**Volume per atom and density for a set of crystals that contain tin**

CP2K 2026.2 calculations at the LDA level gave the volume per atom and density of 6 crystals that contain tin shown in the table. The mean atomic mass given in the table is obtained from the formula, not from the calculations.

| crystal | structure | mean atomic mass (u) | volume per atom (Å³) | density (g/cm³) |
|---|---|---|---|---|
| AlCuSnO4 | Imma | 39.03 | 10.755 | 6.0 |
| MgSnN2 | Pna2_1 | 42.76 | 13.558 | 5.2 |
| VSnS4 | P-3m1 | 49.65 | 18.753 | 4.4 |
| Si8GeSn3 | Cm | 54.45 | 24.341 | 3.7 |
| CdCu2SnSe4 | I-42m | 84.26 | 23.482 | 6.0 |
| GeSnTeS | R3m | 87.75 | 24.655 | 5.9 |

A higher mean atomic mass usually goes together with a larger volume per atom in this table. CdCu2SnSe4 has a higher mean atomic mass than Si8GeSn3 (84.26 u against 54.45 u), but its volume per atom is smaller (23.482 Å³ against 24.341 Å³). With 24.655 Å³, GeSnTeS has the largest volume per atom in the table, while AlCuSnO4 has the smallest, 10.755 Å³.